**Calculated values of volume per atom, longitudinal speed of sound and Debye temperature for crystals of four elements**

We calculate the volume per atom, longitudinal speed of sound and Debye temperature of 10 crystals of four elements with Stillinger-Weber in LAMMPS, and the table below gives the results.

```
crystal     structure  volume per atom (Å³)  longitudinal speed of sound (km/s)  elastic Debye temperature (K)
ZnHg3Te2S2         Cm                  27.6                                3.42                         180.60
ZnCd2Hg2S5         Cm                  23.9                                4.18                         254.11
Zn5CdTe5S        P3m1                  27.6                                3.96                         221.69
Zn3CdHg2S6         P1                  22.3                                4.31                         251.64
Zn2CdSe2S          P1                  23.4                                4.71                         296.37
Zn6Te3Se2S         Pm                  25.1                                4.81                         281.94
Cd4TeSe2S          P1                  28.4                                4.04                         248.39
CdHg4Te4S          Cm                  31.8                                2.99                         153.59
CdHg2Te2S        P3m1                  30.6                                3.18                         170.58
Zn6Cd2SeS7       P3m1                  21.3                                5.30                         325.74
```

- Crystals with a higher Debye temperature mostly have a smaller volume per atom.
- The tendency does not hold for Zn6Te3Se2S and Zn3CdHg2S6. Although Zn6Te3Se2S has the higher Debye temperature of the two, 281.94 K against 251.64 K, its volume per atom of 25.1 Å³ is larger than the 22.3 Å³ of Zn3CdHg2S6.
- A close match in Debye temperature (251.64 K for Zn3CdHg2S6, 248.39 K for Cd4TeSe2S) does not carry over to the volume per atom, which is 22.3 Å³ for Zn3CdHg2S6 and 28.4 Å³ for Cd4TeSe2S.